8 crystals that contain sulfur, each with its shear modulus and lattice thermal conductivity at 300 K. The numbers come from my PET-OMAD-S calculations in UPET 0.3.1.

| crystal | shear modulus (GPa) | lattice thermal conductivity at 300 K (W/(m K)) |
|---|---|---|
| ZnBeS2 (I-42d) | 47 | 21 |
| CuInS2 (P-4m2) | 24 | 9 |
| MgBeCdS3 (P3m1) | 20 | 7 |
| Zn2Cd2TeS3 (P3m1) | 18 | 3 |
| MgCd2S3 (Imm2) | 17 | 9 |
| Cd2HgS3 (Imm2) | 16 | 2 |
| Cd2HgSeS2 (Imm2) | 15 | 2 |
| Cd6Te3Se2S (P3m1) | 14 | 3 |

A higher lattice thermal conductivity at 300 K tends to go with a higher shear modulus, though not in every case. One exception: Cd6Te3Se2S has a higher lattice thermal conductivity at 300 K than Cd2HgS3, 3 W/(m K) against 2 W/(m K), but its shear modulus is lower, 14 GPa against 16 GPa.